## Calculated cohesive energies for crystals of three elements

The table lists the cohesive energies of 14 crystals of three elements, calculated with AFQMC in the unnamed code with VASP 6.6.1. These calculations start from structures relaxed with HSE06+D3. The column for mean atomic mass comes from the formula, not from the calculations.

| crystal | structure | cohesive energy (eV/atom) | mean atomic mass (u) |
|---|---|---|---|
| InBiTe3 | R3m | 2.77 | 141.3 |
| InBiSe3 | R3m | 3.14 | 112.1 |
| InBiS3 | R3m | 3.41 | 84.0 |
| SiSeS | P2/m | 3.99 | 46.4 |
| TeCO | R3m | 4.33 | 51.9 |
| PNF2 | Cmc2_1 | 4.38 | 20.7 |
| AgCN | R3m | 4.61 | 44.6 |
| AgCN | P6mm | 4.62 | 44.6 |
| SeCO | R3m | 4.62 | 35.7 |
| AuCN | R3m | 4.86 | 74.3 |
| AuCN | P6mm | 4.92 | 74.3 |
| CSO | R3m | 4.94 | 20.0 |
| CuCN | R3m | 5.02 | 29.9 |
| CuCN | P6mm | 5.04 | 29.9 |

The cohesive energy is highest for CuCN (P6mm), at 5.04 eV/atom, and lowest for InBiTe3, at 2.77 eV/atom. Crystals with a higher mean atomic mass mostly have a lower cohesive energy. AuCN (P6mm) and PNF2 go against this tendency. AuCN (P6mm) has the higher mean atomic mass (74.3 u against 20.7 u), yet its cohesive energy is higher: 4.92 eV/atom against 4.38 eV/atom.